# Formation energy and mean nearest-neighbour distance of crystals of space group P6_422

Listed below are the formation energy and mean nearest-neighbour distance of 7 crystals of space group P6_422. All values were obtained from calculations with SevenNet-l3i5 in SevenNet.

| crystal | formation energy (eV/atom) | mean nearest-neighbour distance (Å) |
|---|---|---|
| SiO2 | −2.79 | 1.62 |
| TaSi2 | −0.47 | 2.58 |
| CO2 | −0.60 | 1.40 |
| GeO2 | −1.56 | 1.75 |
| ZnTe | −0.33 | 2.72 |
| VSi2 | −0.50 | 2.49 |
| TiO2 | −3.01 | 1.82 |

Of the crystals listed, ZnTe has the largest mean nearest-neighbour distance, at 2.72 Å, and CO2 the smallest, at 1.40 Å. Crystals with a larger mean nearest-neighbour distance mostly have a higher formation energy as well.

An exception is found in TiO2 and CO2: TiO2 has the larger mean nearest-neighbour distance of the two (1.82 Å against 1.40 Å), yet its formation energy is lower than that of CO2 (−3.01 eV/atom against −0.60 eV/atom). Along CO2 1.40 Å, SiO2 1.62 Å, GeO2 1.75 Å, where only one element moves down its group, each step is accompanied by a rise in the mean nearest-neighbour distance.